**Sheets that contain tellurium, calculated mean nearest-neighbour distance, interlayer binding energy and layer spacing**

This table holds calculated mean nearest-neighbour distance, interlayer binding energy and layer spacing for 13 sheets that contain tellurium. The method was MACE-MPA-0+D3(BJ), and the program was MACE.

| crystal | form | mean nearest-neighbour distance (Å) | binding energy of the two layers (J/m²) | layer spacing (Å) |
|---|---|---|---|---|
| GaTe | parallel, Te over Te | 2.562 | 0.1711 | 9.099 |
| BiSbTeSe2 | turned 180°, Se over Se | 2.904 | 0.2033 | 10.634 |
| ScSbTeSe2 | turned 180°, Te over Se | 2.806 | 0.2560 | 10.500 |
| Bi2Te3 | parallel, Te over Te | 3.093 | 0.2613 | 11.326 |
| Sb2Te2Se | parallel, Te over Se | 2.948 | 0.2680 | 10.834 |
| BiSbTe3 | turned 180°, Te over Te | 3.049 | 0.2680 | 11.277 |
| GaInTeSe | parallel, Te over In | 2.637 | 0.2907 | 8.326 |
| MoTeSe | parallel, Te over Se | 2.605 | 0.3328 | 7.410 |
| Ga2TeSe | turned 180°, Te over a hollow | 2.507 | 0.3474 | 7.963 |
| BiSbTe2Se | turned 180°, Te over Sb | 3.010 | 0.4217 | 10.096 |
| Sb2Te3 | parallel, Te over Sb | 3.023 | 0.4555 | 10.277 |
| MoTeS | turned 180°, S over Mo | 2.523 | 0.5084 | 6.612 |
| WTeSe | turned 180°, Se over a hollow | 2.610 | 0.6016 | 6.571 |

In most cases, where the layer spacing is larger, the mean nearest-neighbour distance is larger. Compare Ga2TeSe and WTeSe. Ga2TeSe has the larger layer spacing, 7.963 Å against 6.571 Å. Its mean nearest-neighbour distance, 2.507 Å, is still smaller than the 2.610 Å of WTeSe. Of all entries, Bi2Te3 shows the largest mean nearest-neighbour distance, 3.093 Å. At the other end is Ga2TeSe, with 2.507 Å.